**Calculated band gap, effective electron mass and mean nearest-neighbour distance for crystals of space group P3m1 that contain selenium**

Here are calculated values for 9 crystals of space group P3m1 that contain selenium, covering band gap, effective electron mass and mean nearest-neighbour distance, obtained with PBEsol using GPAW 26.7.0. The mean atomic mass given in the table is derived from the formula alone.

```
crystal      band gap (eV)  electron mass (mₑ)  mean atomic mass (u)  mean nearest-neighbour distance (Å)
Pb4TeSe2S             0.87               0.564                   143                               2.9169
Sn4TeSe4S3            0.46               0.400                    85                               2.6597
Mg6Te5Se              1.98               0.207                    72                               2.7279
Mg3HgSeS3             1.27               0.177                    56                               2.4778
Be2Cd4Se3S3           0.95               0.143                    67                               2.3677
CaZnSe2               1.27               0.138                    66                               2.5316
HgPbSe2               0.39               0.135                   141                               2.7220
MgZn5Te3Se3           0.69               0.118                    81                               2.5006
MgZnCd2Se4            0.84               0.091                    79                               2.5439
```

Looking at the band gap, the extremes are Mg6Te5Se at 1.98 eV and HgPbSe2 at 0.39 eV. On the whole, a higher mean atomic mass goes along with a smaller band gap in this set. The trend breaks for Pb4TeSe2S relative to Sn4TeSe4S3, where a higher mean atomic mass (143 u rather than 85 u) comes with a band gap that is larger, namely 0.87 eV rather than 0.46 eV.